Calculations with r2SCAN in GPAW supplied the band gaps for the 10 crystals of space group R-3 that contain oxygen listed here. Before these calculations, each structure was relaxed with PBEsol. The mean atomic mass is not a calculated result. It follows directly from the formula.

| crystal | band gap (eV) | mean atomic mass (u) |
|---|---|---|
| Sr2TaBiO6 | 2.7 | 66.1 |
| Li8PbO6 | 3.1 | 23.9 |
| Sr2LaTaO6 | 4.2 | 59.1 |
| Li2TaNbO6 | 3.3 | 38.4 |
| MgHfB2O6 | 5.6 | 32.0 |
| Na2WSnO6 | 3.4 | 44.5 |
| MgTiB2O6 | 3.4 | 19.0 |
| Na2SnTeO6 | 1.8 | 38.8 |
| MgZrB2O6 | 4.9 | 23.3 |
| Li8VO6 | 0.0 | 13.5 |

Look at the mean atomic mass and band gap columns side by side. No clear trend appears in this set. Which crystal has the largest band gap? It is MgHfB2O6, at 5.6 eV. The smallest belongs to Li8VO6, at 0.0 eV.